Results on effective hole mass, minimum direct gap and effective electron mass for crystals that contain aluminium

Calculations with LDA in SIESTA have now been completed for 16 crystals that contain aluminium, and the table presents the resulting effective hole mass, minimum direct gap and effective electron mass. The geometries were not relaxed in the present calculations. They had been relaxed earlier with r2SCAN.

| crystal | structure | hole mass (mₑ) | minimum direct gap (eV) | electron mass (mₑ) |
|---|---|---|---|---|
| MgAl2O4 | spinel | 2.442 | 5.39 | 0.5 |
| ScAlO3 | P6_3/mmc | 1.095 | 4.44 | 1.3 |
| Al4GeO8 | C2/m | 4.141 | 3.92 | 0.4 |
| ZrAl2PbO6 | R32 | 1.218 | 2.77 | 1.3 |
| CdAl2O4 | spinel | 0.720 | 2.77 | 0.3 |
| ScAl3B4N8 | Pm | 0.939 | 2.31 | 1.3 |
| ScZn4AlO7 | P6_3/mmc | 1.234 | 2.06 | 0.3 |
| AlGaIn2P4 | P-4m2 | 0.196 | 1.23 | 0.1 |
| AlIn2BN4 | Pm | 0.392 | 1.10 | 0.2 |
| Al3Ga2As5 | R3m | 0.151 | 0.96 | 0.1 |
| AlGa4In3P8 | Pm | 0.195 | 0.96 | 0.1 |
| AlGaInP3 | P6_3mc | 0.270 | 0.92 | 0.1 |
| Al5SbAs4 | Imm2 | 0.336 | 0.90 | 0.3 |
| Al2In6AsP7 | P3m1 | 0.195 | 0.90 | 0.1 |
| Al4SbAs2P | R3m | 0.259 | 0.70 | 0.3 |
| Al4GaP4N | Imm2 | 0.423 | 0.60 | 0.2 |

The effective hole mass ranges from 0.151 mₑ for Al3Ga2As5 to 4.141 mₑ for Al4GeO8. Crystals with a larger effective electron mass tend to have a larger effective hole mass as well, although the relation is not strict. This does not hold for ScAlO3 and Al4GeO8. The effective electron mass is 1.3 mₑ for ScAlO3 and 0.4 mₑ for Al4GeO8, while the effective hole mass is 1.095 mₑ and 4.141 mₑ, so the effective hole mass of ScAlO3 is smaller. Likewise, ScAl3B4N8 has a larger effective electron mass than ScZn4AlO7 (1.3 mₑ and 0.3 mₑ, respectively), while the effective hole mass of ScAl3B4N8, 0.939 mₑ, is smaller than the value of 1.234 mₑ found for ScZn4AlO7. For the 6 entries that contain oxygen, the mean effective hole mass amounts to 1.808 mₑ, as against 0.336 mₑ for the remainder.